# Table of product of resistivity and mean free path, transverse speed of sound and shear modulus for crystals that contain tungsten

Listed below are 11 crystals that contain tungsten with their product of resistivity and mean free path, transverse speed of sound and shear modulus. All values were computed with PBEsol using the unnamed plane-wave code.

<table>
<tr><th>crystal</th><th>resistivity × mean free path (×10⁻¹⁶ Ω m²)</th><th>transverse speed of sound (km/s)</th><th>shear modulus (GPa)</th></tr>
<tr><td>TaNbRu3W (P4mm)</td><td>7.4</td><td>2.2</td><td>69.79</td></tr>
<tr><td>Ti2AlW (P4/mmm)</td><td>12.1</td><td>3.1</td><td>79.56</td></tr>
<tr><td>NbWSiC (Pmm2)</td><td>13.6</td><td>3.1</td><td>91.94</td></tr>
<tr><td>TaW2Mo (F-43m)</td><td>8.3</td><td>2.8</td><td>127.88</td></tr>
<tr><td>TiAgRuW (P4mm)</td><td>15.5</td><td>2.4</td><td>69.85</td></tr>
<tr><td>IrWO4 (Cmmm)</td><td>18.7</td><td>2.9</td><td>93.56</td></tr>
<tr><td>Ta2RuW (P4/mmm)</td><td>15.9</td><td>2.5</td><td>107.97</td></tr>
<tr><td>HfWCN (P3m1)</td><td>15.4</td><td>3.7</td><td>195.30</td></tr>
<tr><td>AlIr2W (P4/mmm)</td><td>13.6</td><td>3.2</td><td>174.99</td></tr>
<tr><td>CoNiW2 (Pmmm)</td><td>9.0</td><td>2.9</td><td>133.11</td></tr>
<tr><td>TiWN (Pmn2_1)</td><td>10.8</td><td>3.7</td><td>154.65</td></tr>
</table>

No clear relation between product of resistivity and mean free path and transverse speed of sound is apparent in this table. TiAgRuW and HfWCN are close in product of resistivity and mean free path, at 15.5 ×10⁻¹⁶ Ω m² and 15.4 ×10⁻¹⁶ Ω m², yet well apart in transverse speed of sound, at 2.4 km/s and 3.7 km/s. IrWO4 shows the largest product of resistivity and mean free path of the set, 18.7 ×10⁻¹⁶ Ω m², and TaNbRu3W the smallest, 7.4 ×10⁻¹⁶ Ω m².